This table covers 7 films that contain sulfur. Their ionisation energy and minimum direct gap come from PBE+D3(BJ) calculations run in SIESTA 5.4.2. The geometries used here were relaxed with PBEsol in an earlier step.

<table>
<tr><th>crystal</th><th>crystal structure</th><th>film</th><th>ionisation energy (eV)</th><th>minimum direct gap (eV)</th></tr>
<tr><td>BaSeS3(001)</td><td>P2_1/m</td><td>20.4 Å</td><td>4.64</td><td>0.92</td></tr>
<tr><td>La2S2O(010)</td><td>Pnma</td><td>6.1 Å</td><td>4.67</td><td>2.03</td></tr>
<tr><td>Mg3TeSeS(100)</td><td>Imm2</td><td>6.4 Å</td><td>5.32</td><td>2.24</td></tr>
<tr><td>ZnGa2S4(101)</td><td>I-42m</td><td>13.9 Å</td><td>6.07</td><td>2.13</td></tr>
<tr><td>MgZn3S4(100)</td><td>Pmn2_1</td><td>5.7 Å</td><td>6.02</td><td>3.31</td></tr>
<tr><td>MgZnSeS(11-20)</td><td>R3m</td><td>6.0 Å</td><td>5.89</td><td>2.78</td></tr>
<tr><td>Be2CdHgS4(11-20)</td><td>P3m1</td><td>7.5 Å</td><td>5.65</td><td>2.06</td></tr>
</table>

The minimum direct gap and the ionisation energy mostly rise together across the table. Compare MgZnSeS(11-20) with ZnGa2S4(101): the minimum direct gap is 2.78 eV against 2.13 eV, while the ionisation energy is 5.89 eV against 6.07 eV, so MgZnSeS(11-20) has the lower ionisation energy despite the larger minimum direct gap. For La2S2O(010), the minimum direct gap is 2.03 eV and the ionisation energy 4.67 eV. For Be2CdHgS4(11-20), these are 2.06 eV and 5.65 eV, close in the first but not in the second.